Table of band gaps for crystals that contain strontium

Below are the band gaps of 11 crystals that contain strontium. The calculations used vdW-DF-cx as implemented in SIESTA. Structure relaxation was done separately, with PBEsol, before these runs. The mean atomic mass is not a calculated result. It follows directly from the formula.

| crystal | band gap (eV) | mean atomic mass (u) |
|---|---|---|
| SrFe2P4O14 (P-1) | 0.4 | 26 |
| SrTi3O6 (P4/mmm) | 0.0 | 33 |
| Sr2ScNbO6 (C2/c) | 3.0 | 41 |
| Sr2ZrTiO6 (Pmm2) | 2.5 | 41 |
| Sr2CrO4 (I4/mmm) | 0.0 | 42 |
| BaSrTi2O6 (Pm) | 2.0 | 42 |
| Sr2TiSnO6 (P4/mmm) | 1.9 | 44 |
| Sr2GaSbO6 (I4/m) | 1.5 | 46 |
| Sr2GaSbO6 (P4/mbm) | 0.7 | 46 |
| Sr2FePbO6 (I4/m) | 0.0 | 53 |
| Ba2SrHf3O9 (Pmm2) | 3.6 | 69 |

No clear trend links the mean atomic mass to the band gap across these crystals.